Calculated formation energies of crystals of space group P-6m2

For 17 crystals of space group P-6m2, the formation energies were calculated with r2SCAN using VASP. The results are collected in the following table. The mean atomic mass is not a product of the calculations. It is fixed by the chemical formula.

| crystal | formation energy (eV/atom) | mean atomic mass (u) |
|---|---|---|
| Ru3Si2 | −0.12 | 72 |
| TaWN2 | −0.73 | 98 |
| TiAl2Ag | −0.22 | 52 |
| MgCdSe2 | −1.02 | 74 |
| TiTa4N5 | −1.41 | 84 |
| Zr2SO | −2.14 | 58 |
| VAg2PbO4 | −0.96 | 67 |
| Ta4RuN5 | −0.88 | 89 |
| Ba2Na2CS | −0.29 | 61 |
| NbVN2 | −1.31 | 43 |
| Ca3SeS2 | −2.33 | 44 |
| TaNb7N8 | −1.35 | 59 |
| Ta2NbC3 | −0.58 | 82 |
| La2TiS2N2 | −1.47 | 60 |
| ZrHfSO | −2.06 | 79 |
| Ba2CuAuAs2 | −0.99 | 114 |
| Mg4As2Te | −0.61 | 54 |

Ru3Si2 shows the highest formation energy, −0.12 eV/atom, whereas Ca3SeS2 shows the lowest, −2.33 eV/atom. Comparing the mean atomic mass with the formation energy across the table reveals no clear pattern.